**Work function and density of states near the Fermi level for a set of films with (0001) faces**

The following table summarises the work function and density of states near the Fermi level of 7 films with (0001) faces, each calculated with r2SCAN as implemented in GPAW 26.7.0. All structures were taken from an earlier relaxation with PBEsol.

| crystal | crystal structure | film | work function (eV) | DOS within 0.2 eV of the Fermi level (states/eV per atom) |
|---|---|---|---|---|
| Sn2Pb3(0001) | – | 15 Å, Sn at the surface | 4.03 | 0.60 |
| Cu3Sn(0001) | – | 8 Å, Sn at the surface | 4.53 | 0.27 |
| AlAg(0001) | – | 10 Å, Al at the surface | 4.18 | 0.32 |
| Ag(0001) | – | 10 Å, Ag at the surface | 4.42 | 0.28 |
| ReW4(0001) | R-3m | 13.6 Å | 4.01 | 0.51 |
| Ga3Pt2(0001) | – | 10 Å, Ga at the surface | 4.32 | 0.17 |
| Te5S2(0001) | – | 14 Å, S at the surface | 5.48 | 0.25 |

The highest density of states near the Fermi level in the table belongs to Sn2Pb3(0001), with 0.60 states/eV per atom, and the lowest density of states near the Fermi level to Ga3Pt2(0001), with 0.17 states/eV per atom. Looking down the table, one sees that the density of states near the Fermi level mostly runs opposite to the work function: crystals with a larger work function usually have a lower density of states near the Fermi level. The trend does not hold for Cu3Sn(0001) and Ga3Pt2(0001). Although Cu3Sn(0001) has the larger work function of the two (4.53 eV against 4.32 eV), its density of states near the Fermi level is higher than that of Ga3Pt2(0001) (0.27 states/eV per atom against 0.17 states/eV per atom).